We calculated the formation energy and band gap of 14 crystals that contain oxygen with LDA, using VASP, and collect the values below. The mean atomic mass listed here is derived from the formula rather than calculated.

```
crystal               mean atomic mass (u)  formation energy (eV/atom)  band gap (eV)
WTeSe3O3 (Cmm2)                      74.54                       -0.62           0.00
Sb4TeSO4 (Cmmm)                      71.07                       -1.09           0.00
CeTeO (half-Heusler)                 94.57                       -1.28           0.78
Zn5Cu3O8 (Amm2)                      40.35                       -1.29           0.00
TiMnZn2O6 (P4/mmm)                   32.96                       -1.77           0.00
SiSnPb2O8 (Immm)                     57.43                       -1.80           0.00
NbIn2SbO8 (P2)                       47.69                       -2.27           2.64
WO2 (rutile)                         71.95                       -2.31           0.00
ZrGeO4 (P-4m2)                       37.98                       -2.72           1.12
BaMgVO4 (I4mm)                       39.51                       -2.73           0.00
HfSiGeSnO8 (I-4m2)                   43.83                       -2.77           2.46
LiHf2BiO6 (R3)                       66.89                       -3.06           2.98
HfSiO4 (I-4m2)                       45.10                       -3.37           4.01
Zr3SiO8 (Pmm2)                       35.81                       -3.48           2.90
```

As the formation energy grows, the band gap tends to fall, though not in every case. An exception appears between CeTeO (formation energy -1.28 eV/atom, band gap 0.78 eV) and WO2 (formation energy -2.31 eV/atom, band gap 0.00 eV). The formation energy is higher for CeTeO, but its band gap is larger. No crystal in the table exceeds the formation energy of WTeSe3O3, and none falls below that of Zr3SiO8. The 3 crystals that contain tellurium have a mean formation energy of -1.00 eV/atom, the others one of -2.51 eV/atom.